# A table of volume per atom, density of states near the Fermi level and density for crystals that contain boron

The volume per atom, density of states near the Fermi level and density shown for these 9 crystals that contain boron are calculated values, obtained with r2SCAN in the unnamed code. One column stands apart: the mean atomic mass follows from the composition, not from the calculations. Some of the crystals in this list exist only on paper, and calculations of this kind do not reveal which of them can be made.

| crystal | structure | mean atomic mass (u) | volume per atom (Å³) | DOS within 0.2 eV of the Fermi level (states/eV per atom) | density (g/cm³) |
|---|---|---|---|---|---|
| Ga3BAs3N | Cm | 57.3 | 17.6 | 0.06 | 5.4 |
| GaBP2 | P-3m1 | 35.6 | 14.5 | 0.28 | 4.1 |
| Ti2Pt3Ir3B2 | P4mm | 127.9 | 14.5 | 0.44 | 14.7 |
| HfNbB2 | Pmn2_1 | 73.3 | 12.1 | 0.32 | 10.0 |
| Nb2CrB2 | P4/mbm | 51.9 | 11.4 | 0.32 | 7.5 |
| ZrCoBC | P4/nmm | 43.2 | 10.5 | 0.29 | 6.8 |
| LuCo3B2 | P6/mmm | 62.2 | 10.4 | 0.50 | 9.9 |
| CoW2B2 | Immm | 89.6 | 10.2 | 0.46 | 14.7 |
| ZrCo3B2 | P6/mmm | 48.3 | 10.1 | 0.49 | 7.9 |

In most rows, volume per atom and density of states near the Fermi level pull in opposite directions: a larger volume per atom usually comes with a lower density of states near the Fermi level. Ti2Pt3Ir3B2 and ZrCoBC do not fit the pattern. The volume per atom of Ti2Pt3Ir3B2, 14.5 Å³, is larger than that of ZrCoBC, 10.5 Å³, but its density of states near the Fermi level is higher: 0.44 states/eV per atom versus 0.29 states/eV per atom. No other crystal in the table reaches the volume per atom of Ga3BAs3N, 17.6 Å³, and none falls below that of ZrCo3B2, 10.1 Å³. A mean volume per atom of 10.3 Å³ for the 4 crystals that contain cobalt stands against 14.0 Å³ for all the others. The volume per atom of ZrCoBC is 10.5 Å³, almost that of LuCo3B2, 10.4 Å³. Their densities of states near the Fermi level, 0.29 states/eV per atom and 0.50 states/eV per atom, are clearly apart.